**Shear modulus, longitudinal speed of sound and maximum zone-centre phonon frequency without LO shift of crystals that contain hafnium**

The following 11 crystals that contain hafnium are listed with their shear modulus, longitudinal speed of sound and maximum zone-centre phonon frequency without LO shift, as calculated with PET-MAD-S 1.6 in the program UPET 0.3.1.

| crystal | structure | shear modulus (GPa) | longitudinal speed of sound (km/s) | max. phonon at Γ, no LO shift (cm⁻¹) |
|---|---|---|---|---|
| Zr2HfCN2 | P3m1 | 147.04 | 6.70 | 565.76 |
| Hf3Ti3CN5 | P2/m | 150.48 | 6.70 | 671.22 |
| HfGeN2 | P4/mmm | 111.12 | 6.04 | 424.34 |
| HfNbMo2 | P2/m | 60.58 | 4.60 | 216.64 |
| ZrHf3CN3 | Pmm2 | 148.59 | 5.95 | 586.03 |
| ZrHfTiN3 | Imm2 | 136.35 | 6.75 | 548.83 |
| HfAuGe | I4/mmm | 45.54 | 3.87 | 216.82 |
| Hf2VCN2 | P3m1 | 152.26 | 6.16 | 641.57 |
| HfTiIr2Si4 | Pm | 43.82 | 4.29 | 477.39 |
| ZrHf4N5 | R-3m | 130.73 | 5.67 | 522.85 |
| HfTa3C4 | P4/mmm | 147.64 | 5.62 | 625.27 |

The maximum zone-centre phonon frequency without LO shift ranges from 216.64 cm⁻¹ for HfNbMo2 to 671.22 cm⁻¹ for Hf3Ti3CN5. There is a tendency for a higher maximum zone-centre phonon frequency without LO shift to go with a higher shear modulus. The trend does not hold everywhere. Compared with HfNbMo2, HfTiIr2Si4 has a higher maximum zone-centre phonon frequency without LO shift (477.39 cm⁻¹ against 216.64 cm⁻¹), but its shear modulus is lower (43.82 GPa against 60.58 GPa).